Computed density of states near the Fermi level, bulk modulus, phonon-limited resistivity at 300 K and electron mean free path at 300 K of selected crystals that contain carbon

For each of 9 crystals that contain carbon, the table lists the density of states near the Fermi level, bulk modulus, phonon-limited resistivity at 300 K and electron mean free path at 300 K. These are computed values, obtained with r2SCAN as implemented in the unnamed code.

```
crystal,structure,DOS within 0.2 eV of the Fermi level (states/eV per atom),bulk modulus (GPa),resistivity from phonons at 300 K (μΩ cm),electron mean free path at 300 K (nm)
Nb2SiC,P-6m2,0.391,210,62.5,3.7
NbAlWC,P-6m2,0.366,207,22.3,7.1
ZrTaC2,P4/mmm,0.268,283,20.5,5.4
TiVMoC2,R3m,0.386,244,20.3,7.4
Nb2VCN2,P-6m2,0.411,310,18.9,8.3
Ta2MoCN2,Amm2,0.163,321,15.6,17.6
Zr2CN,P4/mmm,0.237,248,14.6,8.5
Hf2CN,P4/mmm,0.207,265,12.6,9.6
TaWC,P3m1,0.319,300,12.0,9.6
```

If one sorts the crystals by electron mean free path at 300 K, the bulk modulus mostly increases along with it: a longer electron mean free path at 300 K tends to come with a higher bulk modulus. One exception is Hf2CN. Its electron mean free path at 300 K is longer than that of Nb2VCN2 (9.6 nm against 8.3 nm), and still its bulk modulus, at 265 GPa, is lower than that of Nb2VCN2, at 310 GPa. We also find the tendency broken for TiVMoC2 relative to ZrTaC2. Even though the electron mean free path at 300 K of TiVMoC2 is longer (7.4 nm, against 5.4 nm for ZrTaC2), the computed bulk modulus of TiVMoC2, 244 GPa, is lower than the 283 GPa obtained for ZrTaC2. If we separate the 3 crystals that contain tantalum from the rest, their mean bulk modulus is 301 GPa, against 247 GPa for the rest.